## Table of Debye temperature, elastic constant C44 and elastic constant C11 for crystals of space group R3m

The table below gives the Debye temperature, elastic constant C44 and elastic constant C11 of 13 crystals of space group R3m, calculated with GFN1-xTB in tblite.

| crystal | elastic Debye temperature (K) | C44 (GPa) | C11 (GPa) |
|---|---|---|---|
| Si9Sn | 444.05 | 34 | 134.21 |
| Al2In3As3P2 | 234.45 | 16 | 92.52 |
| Al4GaAs5 | 309.63 | 25 | 108.79 |
| Si9GeSn6 | 189.19 | 15 | 64.70 |
| Al4Ga3As3P4 | 367.91 | 30 | 120.68 |
| AlGa3TlAs5 | 233.18 | 19 | 83.13 |
| Si6GeSn | 395.02 | 35 | 136.22 |
| Al2Ga5As6P | 294.03 | 27 | 99.07 |
| AlGa4As5 | 286.22 | 26 | 100.22 |
| Ga5As2P3 | 335.25 | 31 | 116.87 |
| TiSi8SnC10 | 798.98 | 80 | 382.86 |
| B4AsP3 | 869.16 | 121 | 354.71 |
| In4BiAsP2 | 182.67 | 14 | 78.21 |

Of the crystals listed, TiSi8SnC10 has the highest elastic constant C11 (382.86 GPa) and Si9GeSn6 the lowest elastic constant C11 (64.70 GPa). Crystals with a higher elastic constant C11 tend to have a higher Debye temperature as well. Compare Si6GeSn with Si9Sn: the elastic constant C11 is 136.22 GPa for Si6GeSn and 134.21 GPa for Si9Sn, so higher for Si6GeSn, whereas the Debye temperature of Si6GeSn, 395.02 K, is lower than that of Si9Sn, 444.05 K.